The bulk modulus, mean nearest-neighbour distance and transverse speed of sound of 14 crystals of space group C2/m are given below. These values come from calculations with PET-MAD-S 1.6 in UPET.

| crystal | bulk modulus (GPa) | mean nearest-neighbour distance (Å) | transverse speed of sound (km/s) |
|---|---|---|---|
| YSc4AlN6 | 189.1 | 2.1954 | 5.6 |
| TiNbN2 | 268.5 | 2.1281 | 4.4 |
| WMo5N6 | 297.9 | 2.1684 | 4.0 |
| Zr4Nb3N7 | 228.3 | 2.2172 | 3.9 |
| ZrHf5C6 | 214.6 | 2.3214 | 3.9 |
| HfTiN2 | 229.9 | 2.1563 | 3.8 |
| Hf2Ti6CN3 | 181.8 | 2.1202 | 3.7 |
| GaCo2CuO4 | 178.4 | 1.9074 | 3.7 |
| SrTaNO2 | 164.1 | 2.1181 | 3.6 |
| TiTa3C2 | 220.5 | 2.1701 | 3.0 |
| AlWS4 | 57.7 | 2.3125 | 3.0 |
| W2S3O3 | 53.2 | 2.0032 | 2.7 |
| Hf3As4 | 86.5 | 2.6449 | 2.6 |
| V2Cd2O7 | 94.2 | 1.8025 | 2.5 |

A tendency appears when we sort by the transverse speed of sound. As the transverse speed of sound becomes higher, the bulk modulus mostly becomes higher. YSc4AlN6 and HfTiN2 run against this tendency. Although YSc4AlN6 has the higher transverse speed of sound (5.6 km/s, compared with 3.8 km/s for HfTiN2), its bulk modulus of 189.1 GPa is lower than the 229.9 GPa of HfTiN2. Likewise, Hf2Ti6CN3 does not follow the tendency when set beside TiTa3C2. Its transverse speed of sound of 3.7 km/s is higher than the 3.0 km/s of TiTa3C2. Its bulk modulus of 181.8 GPa is nevertheless lower than the 220.5 GPa of TiTa3C2. The transverse speed of sound ranges from 2.5 km/s for V2Cd2O7 to 5.6 km/s for YSc4AlN6. So YSc4AlN6 has the highest value, and V2Cd2O7 has the lowest.